## Calculated Poisson's ratio, effective electron mass and Young's modulus for crystals that contain phosphorus

Using ABINIT with PBEsol, we computed the Poisson's ratio, effective electron mass and Young's modulus of 9 crystals that contain phosphorus. The table gives the values.

| crystal | structure | Poisson's ratio | electron mass (mₑ) | Young's modulus (GPa) |
|---|---|---|---|---|
| BP | zinc blende | 0.134 | 0.31 | 371.01 |
| GaB3P4 | P-43m | 0.184 | 0.23 | 262.80 |
| GaBP2 | R3m | 0.209 | 0.31 | 194.49 |
| Ga3BP4 | P-43m | 0.233 | 0.28 | 159.03 |
| GaP | zinc blende | 0.242 | 0.32 | 132.57 |
| Ga2AsP | P-4m2 | 0.240 | 0.07 | 119.94 |
| Al3AsP2 | P3m1 | 0.274 | 0.32 | 110.94 |
| Al3As2P | P3m1 | 0.269 | 0.32 | 106.24 |
| Mg3P2 | P-3m1 | 0.297 | 0.33 | 77.94 |

At the top of the range for effective electron mass was Mg3P2 with 0.33 mₑ. At the bottom was Ga2AsP with 0.07 mₑ. On the whole, the Poisson's ratio tended to be higher where the effective electron mass was larger. The trend did not hold for BP and Ga2AsP: BP had the larger effective electron mass (0.31 mₑ, against 0.07 mₑ for Ga2AsP), but its Poisson's ratio, 0.134, was lower than that of Ga2AsP, 0.240. For the 5 crystals that contain gallium, the mean effective electron mass came to 0.24 mₑ, compared with 0.32 mₑ for the others.